Crystals of space group Pm that contain nitrogen: band gap, lattice parameter a and lattice parameter b

Here are 8 crystals of space group Pm that contain nitrogen, with their band gap, lattice parameter a and lattice parameter b as calculated with TPSS using VASP 6.6.1. Of all the numbers in the table, only the mean atomic mass is fixed by the formula instead of calculated.

\begin{tabular}{lrrrr}
\hline
crystal & band gap (eV) & a (Å) & mean atomic mass (u) & b (Å) \\
\hline
Al2Ga3InN6 & 1.5 & 5.5964 & 38.5 & 3.2233 \\
Al5InN6 & 2.1 & 5.5059 & 27.8 & 3.1702 \\
AlGaIn2N4 & 0.5 & 5.5213 & 47.8 & 3.3539 \\
Ga5InN6 & 0.9 & 5.6586 & 45.6 & 3.2566 \\
Al3Ga2InN6 & 1.8 & 5.5605 & 34.9 & 3.2079 \\
Al4GaInN6 & 2.0 & 5.5345 & 31.4 & 3.1890 \\
Nb2W3C2N3 & 0.0 & 5.0811 & 80.3 & 2.8582 \\
Ta2W3C2N3 & 0.0 & 5.0601 & 97.9 & 2.8572 \\
\hline
\end{tabular}

AlGaIn2N4 tops the list for lattice parameter b with 3.3539 Å, while Ta2W3C2N3 comes last with 2.8572 Å. As a rule, lattice parameter a and lattice parameter b rise together in this table.

Not every pair fits. With a lattice parameter a of 5.5964 Å, Al2Ga3InN6 is ahead of AlGaIn2N4 at 5.5213 Å, but its lattice parameter b of 3.2233 Å is smaller than the 3.3539 Å of AlGaIn2N4. The 5 crystals that contain gallium have a mean lattice parameter b of 3.2461 Å, the others one of 2.9619 Å.